### Crystals that contain oxygen and their calculated band gap, volume per atom and density

For 11 crystals that contain oxygen, I calculated the band gap, volume per atom and density with AM05, using VASP 6.6.1. The values are collected below. The mean atomic mass requires no calculation beyond the formula itself.

```
crystal             band gap (eV)  volume per atom (Å³)  mean atomic mass (u)  density (g/cm³)
Zn3GaInO6 (R3m)              1.09                 11.84                 43.33              6.1
K2PbO3 (Cmcm)                1.18                 19.15                 55.57              4.8
TiTaSn2O6 (P4/mmm)           0.00                 12.54                 56.22              7.4
Zr3TiO8 (Pm-3m)              1.65                 10.44                 37.46              6.0
TiSiO4 (I-4m2)               2.08                 10.09                 23.32              3.8
MgO (rock salt)              4.69                  9.36                 20.15              3.6
Si3SnO8 (Pmmm)               3.08                  9.00                 27.58              5.1
Zn3GeO4 (P3m1)               0.61                 12.86                 41.60              5.4
SrHf2PbO6 (P4/mmm)           3.39                 13.80                 74.78              9.0
ZnO (rock salt)              0.87                  9.77                 40.69              6.9
Bi2SeO2 (I4/mmm)             0.44                 18.28                105.79              9.6
```

There is a general tendency for the mean atomic mass to be higher in crystals whose volume per atom is larger, with some departures. Compare K2PbO3 with SrHf2PbO6. The volume per atom is 19.15 Å³ for K2PbO3 and 13.80 Å³ for SrHf2PbO6, so it is larger for K2PbO3, yet the mean atomic mass of K2PbO3, 55.57 u, is lower than the 74.78 u of SrHf2PbO6. The volume per atom ranges from 9.00 Å³ for Si3SnO8 to 19.15 Å³ for K2PbO3. The band gaps from AM05 are, as a rule, underestimates of the measured values.